Below are 9 films with (010) faces. Their electron affinity, band gap and ionisation energy were computed at the PBE+rVV10L level with VASP 6.6.1. The geometries used here come from an earlier relaxation with PBEsol.

```
crystal,crystal structure,film,electron affinity (eV),band gap (eV),ionisation energy (eV)
AlGaInAs3(010),Imm2,8.2 Å,4.1,0.96,5.0
Sc5Al5In10Sb4N16(010),–,"8 Å, Sb at the surface",4.4,0.91,5.3
AlGa2As3(010),Imm2,18.1 Å,4.3,0.83,5.1
YIn2N3(010),Immm,9.6 Å,3.6,0.46,4.1
RbYCdAs2(010),Cmc2_1,7.5 Å,3.1,0.36,3.4
Ca2SnO4(010),Pbam,9.7 Å,2.5,2.69,5.2
PbF2(010),Pnma,7.7 Å,2.2,4.35,6.6
ZrHfO4(010),Pc,5.0 Å,3.8,3.43,7.2
ScAlIn2N4(010),–,"8 Å, N at the surface",3.7,1.17,4.9
```

Next we compare the ionisation energy with the band gap. Crystals with a higher ionisation energy mostly have a larger band gap as well. An exception to the trend: Sc5Al5In10Sb4N16(010) has a higher ionisation energy than ScAlIn2N4(010) (5.3 eV against 4.9 eV), but a smaller band gap (0.91 eV against 1.17 eV). The ionisation energy ranges from 3.4 eV for RbYCdAs2(010) to 7.2 eV for ZrHfO4(010). So ZrHfO4(010) has the highest value, and RbYCdAs2(010) has the lowest.